### Calculated defect formation energy and maximum shift of a host atom for point defects in crystals that contain sulfur

We calculate the defect formation energy and maximum shift of a host atom of 12 point defects in crystals that contain sulfur with PET-OMat-S+D3(BJ), using UPET, and collect the results below.

```
crystal    crystal structure                                                                     defect  defect formation energy (eV)  max. shift of a host atom (Å)
SrLuCuS3                Cmcm                                               Lu vacancy, cell of 35 atoms                         7.713                           0.19
W2SeS3                  P3m1                           Se-on-W antisite (next to 6 S), cell of 24 atoms                         5.599                           0.13
WSeS                    P3m1                                  W vacancy (site 1 of 4), cell of 35 atoms                         4.919                           0.17
HfSeS                   P3m1                                                S vacancy, cell of 26 atoms                         3.813                           0.24
BiSCl                   Pnma                                               Cl vacancy, cell of 23 atoms                         2.804                           0.13
Ga8Se7S                   P1                                 Ga vacancy (site 1 of 8), cell of 31 atoms                         2.153                           1.34
Sb6Te8S                 C2/m                                          Te interstitial, cell of 31 atoms                         1.925                           1.45
GaSBr                   Pmmn                                          Br interstitial, cell of 25 atoms                         1.448                           1.74
MgSc4ZnS8              F-43m                                          Zn interstitial, cell of 29 atoms                         1.333                           2.18
Hf3Se2S4                P3m1                           Se-on-S antisite (site 3 of 4), cell of 36 atoms                         0.571                           0.04
WMoSe3S                 P3m1                                         W-on-Mo antisite, cell of 24 atoms                         0.294                           0.01
ZrTiS4                 P-3m1  Zr interstitial, +1% biaxial strain in the (0001) plane, cell of 25 atoms                        -3.340                           0.21
```

At 7.713 eV, the defect formation energy of the Lu vacancy in SrLuCuS3 is the highest in the set. The Zr interstitial in ZrTiS4 has the lowest, -3.340 eV. These results do not tie the defect formation energy to the maximum shift of a host atom in any consistent way.